Calculated mean nearest-neighbour distance, formation energy and density for crystals that contain nitrogen

Calculated mean nearest-neighbour distance, formation energy and density are given for 15 crystals that contain nitrogen. The calculations were done with PBEsol in VASP. The mean atomic mass is not a result of the calculations. It follows from the formula.

| crystal | structure | mean atomic mass (u) | mean nearest-neighbour distance (Å) | formation energy (eV/atom) | density (g/cm³) |
|---|---|---|---|---|---|
| HfN | WC type | 96 | 2.2768 | -1.5728 | 13.73 |
| YN | NiAs type | 51 | 2.4488 | -1.5227 | 5.84 |
| HfCr3N4 | Cmmm | 49 | 2.0705 | -0.8853 | 8.67 |
| In3B3AsN5 | Cm | 43 | 1.7199 | 0.0474 | 5.60 |
| ZrTiN2 | P3m1 | 42 | 2.1777 | -1.9132 | 6.56 |
| Sc2GaInN4 | Cm | 41 | 2.1821 | -0.9920 | 6.15 |
| Zr2Ti2VN5 | R3m | 40 | 2.1459 | -1.7475 | 6.54 |
| HfTi7N8 | P2/m | 39 | 2.1029 | -1.9453 | 6.77 |
| AlGa5N6 | R3 | 38 | 1.9227 | -0.7733 | 5.67 |
| RbN2 | I4/mmm | 38 | 1.7264 | -0.2077 | 3.01 |
| YInB2N4 | P2/m | 35 | 1.5827 | -0.8794 | 4.45 |
| ScAlGa2N4 | Cmmm | 33 | 2.0800 | -0.9252 | 5.78 |
| Al2GaN3 | P3m1 | 28 | 1.9044 | -1.2013 | 4.26 |
| YAl4N5 | I4/m | 27 | 1.9807 | -1.2870 | 4.56 |
| Mg4MnN4 | P-43m | 23 | 2.0513 | -0.1639 | 3.16 |

At the top of the range in mean nearest-neighbour distance stands YN, with 2.4488 Å. At the bottom stands YInB2N4, with 1.5827 Å. When the crystals are compared, a larger mean nearest-neighbour distance is usually matched by a higher density. Against this tendency, the density of YN (5.84 g/cm³) is lower than that of HfCr3N4 (8.67 g/cm³), although YN has a larger mean nearest-neighbour distance (2.4488 Å against 2.0705 Å). The same kind of deviation is also seen when Mg4MnN4 is compared with In3B3AsN5. A larger mean nearest-neighbour distance is computed for Mg4MnN4 (2.0513 Å against 1.7199 Å). Even so, a lower density is computed for Mg4MnN4 (3.16 g/cm³) than for In3B3AsN5 (5.60 g/cm³). For HfCr3N4, the mean nearest-neighbour distance is 2.0705 Å, and for Mg4MnN4, 2.0513 Å. These are nearly the same. The density values, 8.67 g/cm³ and 3.16 g/cm³, are not.